Below are 6 crystals that contain silicon. The columns give their band gap and volume per atom. These values come from HSE06 calculations in the unnamed code. Unlike the other values, the mean atomic mass is not computed. It comes from the formula alone.

| crystal | band gap (eV) | mean atomic mass (u) | volume per atom (Å³) |
|---|---|---|---|
| PdSi2 (Pnnm) | 0.00 | 54.2 | 15.627 |
| NbV2Si6 (C222) | 0.00 | 40.4 | 13.117 |
| TaMoSi (Fmmm) | 0.00 | 101.7 | 15.105 |
| LaSiO (R-3m) | 0.95 | 61.0 | 20.040 |
| Ga2SiS (I-42d) | 2.09 | 49.9 | 21.715 |
| Hf2SiSnO8 (Immm) | 3.84 | 52.6 | 11.174 |

The band gap does not follow the mean atomic mass in any clear way here.